**Crystals that contain arsenic: elastic constant C44, volume per atom, elastic constant C12 and shear modulus**

In the following table I have gathered the elastic constant C44, volume per atom, elastic constant C12 and shear modulus of 12 crystals that contain arsenic, which were obtained from SevenNet-l3i5 calculations carried out in SevenNet 0.13.0.

| crystal | C44 (GPa) | volume per atom (Å³) | C12 (GPa) | shear modulus (GPa) |
|---|---|---|---|---|
| AlGa2As3 (P3m1) | 26 | 23.8 | 41.81 | 29.58 |
| LaTiAsO6 (P312) | 50 | 12.9 | 117.24 | 52.98 |
| Al3SbAs2 (I-4m2) | 33 | 26.0 | 34.41 | 27.06 |
| Al3As2P (I-4m2) | 46 | 22.5 | 35.31 | 34.52 |
| Mn2Cu2AsP (P4mm) | 37 | 13.0 | 80.37 | 43.82 |
| BaSrAs (I4/mmm) | 8 | 35.8 | 6.32 | 11.42 |
| NbAs (I4_1md) | 74 | 17.9 | 168.75 | 71.41 |
| MgBeGe2As4 (I-4) | 26 | 22.9 | 48.96 | 19.69 |
| Au3AsSe3 (R3c) | 11 | 24.7 | 19.67 | 9.72 |
| GaInAs2 (P-4m2) | 31 | 26.7 | 28.91 | 25.78 |
| Cu5As (R32) | 25 | 12.7 | 118.13 | 24.22 |
| Al3In2As3P2 (R3m) | 27 | 24.7 | 39.66 | 31.67 |

Of all the crystals in the table, NbAs has the highest elastic constant C12 at 168.75 GPa, while BaSrAs has the lowest elastic constant C12 at 6.32 GPa. In most cases, the crystals with a higher elastic constant C12 are the ones whose volume per atom is smaller, so the two properties tend to change in opposite directions. When AlGa2As3 and Al3As2P are compared, the tendency is reversed: AlGa2As3 has the higher elastic constant C12, 41.81 GPa against 35.31 GPa, yet its volume per atom is larger, 23.8 Å³ against 22.5 Å³.